Calculations with LDA, run in FLEUR MaX-R8.1, provide the maximum atomic spin moment, Fermi velocity and degree of spin polarisation near the Fermi level of the 11 crystals that contain iron below. The crystal structures come from an earlier relaxation with a different method, PBE. Unlike the other columns, the mean atomic mass follows directly from the formula, not from the calculations.

```
crystal      structure  max. spin moment of an atom (μB)  mean Fermi velocity (×10⁵ m/s)  degree of spin polarisation (%)  mean atomic mass (u)
VFeNiGe          F-43m                               0.6                            1.39                             34.6                 59.53
VFeCoGe          F-43m                               1.0                            1.75                             73.3                 59.59
FeCoNi2        Heusler                               2.7                            1.77                             81.7                 58.04
VFeIrGe          F-43m                               1.5                            1.83                             71.5                 92.91
Fe2Ni     antifluorite                               2.7                            2.25                             70.8                 56.79
Fe2CoPd            R3m                               2.7                            2.40                             61.9                 69.26
AlFeNiPt         F-43m                               2.8                            2.51                             59.4                 84.15
MnFeNi2         P4/mmm                               2.8                            2.52                             12.9                 57.04
FeCoPt            I4mm                               2.7                            2.74                             51.0                103.29
FeCoPd2           Pmm2                               2.9                            2.90                             67.9                 81.90
Fe2PdPt           P4mm                               2.8                            3.36                             42.2                103.30
```

Fe2PdPt shows the highest Fermi velocity in the table, at 3.36 ×10⁵ m/s, while VFeNiGe shows the lowest Fermi velocity, at 1.39 ×10⁵ m/s. In most pairs of crystals, the one with the higher Fermi velocity also has the larger maximum atomic spin moment. Against the trend, the maximum atomic spin moment of FeCoPt is smaller than that of AlFeNiPt, 2.7 μB against 2.8 μB, although its Fermi velocity is higher, 2.74 ×10⁵ m/s against 2.51 ×10⁵ m/s. Among the crystals that contain germanium, 3 in number, the Fermi velocity averages 1.66 ×10⁵ m/s. Among the rest it averages 2.56 ×10⁵ m/s.